**Properties of crystals of three elements: elastic constant C44, density and elastic constant C12**

Calculations with PET-OMat-S in UPET 0.3.1 supplied the elastic constant C44, density and elastic constant C12 shown below for 14 crystals of three elements.

```
crystal	structure	C44 (GPa)	density (g/cm³)	C12 (GPa)
VTlO3	R-3	3	4.0	-3
LaAl7N8	P4/mmm	29	4.5	6
Mg3ZnSe4	P-43m	25	3.6	39
AlIn7P8	P-42m	44	4.4	47
Fe4CoNi3	P4mm	76	8.5	55
Ni3NCl3	Pm-3m	34	5.1	63
Co3Ge2S2	R-3m	71	6.6	68
ZrFe2Ge2	I4/mmm	67	7.7	102
Cu2AuSn	F-43m	10	11.1	109
Zr3CN	R-3	97	6.6	117
VGaC2	P6_3mc	34	5.0	136
TiNbCo4	F-43m	120	8.4	138
Co3SiGe	P-6m2	39	7.4	139
VRu4Ge	P-6	95	10.0	170
```

No crystal in the table exceeds the density of Cu2AuSn, which is 11.1 g/cm³, and none falls below that of Mg3ZnSe4, which is 3.6 g/cm³. There is a general tendency for the elastic constant C12 to be higher in crystals with a higher density.

One exception is Fe4CoNi3: its density of 8.5 g/cm³ is higher than the 5.0 g/cm³ of VGaC2, but its elastic constant C12, 55 GPa, is lower than that of VGaC2, 136 GPa. Fe4CoNi3 and TiNbCo4 have almost the same density (8.5 g/cm³ and 8.4 g/cm³), but their elastic constants C12 differ clearly: 55 GPa against 138 GPa.